### Crystals that contain gallium: mean nearest-neighbour distance and Fermi velocity

Calculated values of mean nearest-neighbour distance and Fermi velocity are given below for 9 crystals that contain gallium. All were obtained with PBE+D3(BJ) using Quantum ESPRESSO.

<table>
<tr><th>crystal</th><th>structure</th><th>mean nearest-neighbour distance (Å)</th><th>mean Fermi velocity (×10⁵ m/s)</th></tr>
<tr><td>GaAgO2</td><td>P4/mmm</td><td>2.08</td><td>1.976</td></tr>
<tr><td>GaAuO2</td><td>P4mm</td><td>2.07</td><td>2.215</td></tr>
<tr><td>GaAuSeS</td><td>Cm</td><td>2.41</td><td>2.935</td></tr>
<tr><td>GaAgSeS</td><td>R3m</td><td>2.45</td><td>3.554</td></tr>
<tr><td>NaGaTeSe</td><td>R3m</td><td>2.75</td><td>3.602</td></tr>
<tr><td>GaAuTeSe</td><td>R3m</td><td>2.54</td><td>4.208</td></tr>
<tr><td>GaN</td><td>WC type</td><td>2.16</td><td>4.886</td></tr>
<tr><td>GaAgSeS</td><td>Amm2</td><td>2.47</td><td>8.693</td></tr>
<tr><td>AlGa</td><td>R-3m</td><td>2.84</td><td>14.135</td></tr>
</table>

- Where the mean nearest-neighbour distance is larger, the Fermi velocity is, as a rule, higher too.
- This tendency is not followed by GaAgSeS (R3m) and GaN. Although GaAgSeS (R3m) has the larger mean nearest-neighbour distance (2.45 Å against 2.16 Å), its Fermi velocity is lower (3.554 ×10⁵ m/s against 4.886 ×10⁵ m/s).
- NaGaTeSe and GaAgSeS (Amm2) also depart from the tendency. Although a larger mean nearest-neighbour distance is found for NaGaTeSe (2.75 Å against 2.47 Å), its Fermi velocity is lower, with 3.602 ×10⁵ m/s against 8.693 ×10⁵ m/s for GaAgSeS (Amm2).